Band gaps for a set of crystals that contain zinc

For 10 crystals that contain zinc, the band gaps were calculated with VASP at the r2SCAN+rVV10 level and are given in the table. All structures used here had previously been relaxed with PBE. The mean atomic mass depends only on the formula and is therefore not a calculated result.

| crystal | band gap (eV) | mean atomic mass (u) |
|---|---|---|
| Zn3TlPt3Sn (Amm2) | 0.00 | 138.06 |
| HgZnTe2 (P-4m2) | 0.34 | 130.29 |
| ZnHgSe2 (R3m) | 0.00 | 105.98 |
| MgZn3Se4 (Pm-3m) | 0.00 | 67.04 |
| ZnNi3C (Pm-3m) | 0.00 | 50.69 |
| MgZnSn2O4 (Pmmm) | 0.00 | 48.89 |
| ZnSnO3 (R3c) | 1.57 | 46.42 |
| MgZn3S4 (Pm-3m) | 0.18 | 43.59 |
| MgZn3O4 (Pm-3m) | 1.60 | 35.56 |
| MgZnO2 (R3m) | 2.06 | 30.42 |

There is a tendency for the band gap to be smaller in crystals whose mean atomic mass is higher. One exception is HgZnTe2. Its mean atomic mass is higher than that of MgZnSn2O4 (130.29 u against 48.89 u), but its band gap, 0.34 eV, is larger than that of MgZnSn2O4, 0.00 eV.